**Computed values: elastic constant C11 and Poisson's ratio of crystals that contain cobalt**

Below you will find 11 crystals that contain cobalt. Their elastic constant C11 and Poisson's ratio were calculated with MACE-MPA-0, and MACE was the program used.

```
crystal    structure  C11 (GPa)  Poisson's ratio
Co2NiCu        P-6m2     317.12           0.3147
AlCoCuRu        P4mm     229.47           0.3183
CoPtSn4       P4/mmm     123.09           0.3447
CoCu       NiAs type     306.98           0.3168
CoCu3Sb2        P4mm     134.93           0.3571
Co3Pt     Cu3Au type     326.49           0.2732
Al2FeCo      Heusler     297.63           0.2245
AlCoCuRh       F-43m     219.19           0.3311
CoNiRu2         R-3m     454.76           0.2758
Co2Cu         I4/mmm     291.28           0.2916
MnFe5Co4      P4/mmm     256.32           0.2714
```

One trend stands out: when the Poisson's ratio is higher, the elastic constant C11 is in most cases lower. Looking closely, Co2NiCu and MnFe5Co4 do not fit the pattern. The Poisson's ratio is 0.3147 for Co2NiCu and 0.2714 for MnFe5Co4, while the elastic constant C11 is 317.12 GPa for Co2NiCu and 256.32 GPa for MnFe5Co4, so the elastic constant C11 of Co2NiCu is higher. The 6 crystals that contain copper have a mean Poisson's ratio of 0.3216. For the others, the mean is 0.2779.